# Volume per atom, maximum zone-centre phonon frequency without LO shift and minimum optical phonon frequency across a set of crystals that contain magnesium

The table gives calculated values of the volume per atom, maximum zone-centre phonon frequency without LO shift and minimum optical phonon frequency for 9 crystals that contain magnesium. The calculations were done in UPET with PET-OMat-S. Unlike the other columns, the mean atomic mass was not calculated in the runs but simply worked out from the formula.

| crystal | mean atomic mass (u) | volume per atom (Å³) | max. phonon at Γ, no LO shift (cm⁻¹) | min. optical phonon at Γ (cm⁻¹) |
|---|---|---|---|---|
| Ca2MgNiO6 (P4/mmm) | 25.9 | 11.587 | 714.6 | −96 |
| MgGeN2 (Ima2) | 31.2 | 13.807 | 853.8 | −236 |
| Mg3Zn3N4 (P2/m) | 32.5 | 12.436 | 677.2 | 30 |
| MgNi3O4 (Pm-3n) | 33.0 | 9.771 | 623.7 | −265 |
| MgCo3O4 (Amm2) | 33.1 | 12.883 | 561.4 | 62 |
| Mg3PbS4 (Pm-3m) | 51.0 | 20.737 | 249.8 | 68 |
| Mg7Te5Se2 (R3m) | 69.0 | 32.270 | 299.8 | 20 |
| MgIr2Si (Heusler) | 109.2 | 13.701 | 367.4 | 157 |
| MgHg2Te3 (Imm2) | 134.7 | 36.048 | 234.5 | 24 |

- Among these crystals, the volume per atom is largest for MgHg2Te3 (36.048 Å³) and smallest for MgNi3O4 (9.771 Å³).
- In most cases, a crystal with a higher maximum zone-centre phonon frequency without LO shift has a smaller volume per atom.
- MgGeN2 and MgNi3O4 go against this tendency. MgGeN2 has the higher maximum zone-centre phonon frequency without LO shift of the two (853.8 cm⁻¹ against 623.7 cm⁻¹), but its volume per atom (13.807 Å³) is larger than that of MgNi3O4 (9.771 Å³).
- A mean volume per atom of 11.414 Å³ is found for the 3 crystals that contain oxygen, while the other crystals have a mean of 21.500 Å³.

It is worth explaining the negative values in the phonon table. They are imaginary frequencies, and an imaginary frequency indicates that the structure is unstable in its current form.